We calculated the volume per atom and density of states near the Fermi level of 15 crystals that contain hafnium with PBEsol, using SIESTA 5.4.2, and collected the results in the table below. The mean atomic mass in the table was obtained directly from the formula and not from the calculations.

| crystal | structure | volume per atom (Å³) | mean atomic mass (u) | DOS within 0.2 eV of the Fermi level (states/eV per atom) |
|---|---|---|---|---|
| ZrHf | CsCl type | 21.64 | 134.86 | 1.7 |
| Hf2Hg | I4/mmm | 20.65 | 185.86 | 0.8 |
| Hf2Ti2N3 | R3m | 11.79 | 70.68 | 0.6 |
| Hf2Mo2N3 | R3m | 12.07 | 84.41 | 0.6 |
| Hf2Nb2N3 | R3m | 12.45 | 83.54 | 0.5 |
| HfTa2NbSi4 | Pmm2 | 16.04 | 93.20 | 0.4 |
| ZrHfTi2N4 | Pmmm | 10.65 | 52.68 | 0.4 |
| ZrHfN2 | R-3m | 11.65 | 74.43 | 0.3 |
| HfN | rock salt | 11.44 | 96.25 | 0.3 |
| ZrHfTi2Si4 | Pm | 15.89 | 59.72 | 0.3 |
| HfTiSi2 | Pmn2_1 | 15.69 | 70.63 | 0.3 |
| HfTiSi2 | P2_1/m | 15.72 | 70.63 | 0.3 |
| HfTa4C5 | C2/m | 11.19 | 96.23 | 0.3 |
| ZrHfC2 | P-6m2 | 12.49 | 73.43 | 0.1 |
| HfSnS4 | Cmmm | 22.66 | 70.91 | 0.1 |

Among these crystals, the volume per atom was largest for HfSnS4, with 22.66 Å³, and smallest for ZrHfTi2N4, with 10.65 Å³. We found no systematic connection between the mean atomic mass and the volume per atom here. Despite a similar mean atomic mass, 70.63 u for HfTiSi2 (Pmn2_1) and 70.91 u for HfSnS4, their volume per atom differed markedly, at 15.69 Å³ and 22.66 Å³. The 6 crystals that contain nitrogen had a mean volume per atom of 11.68 Å³, compared with 16.89 Å³ for the others.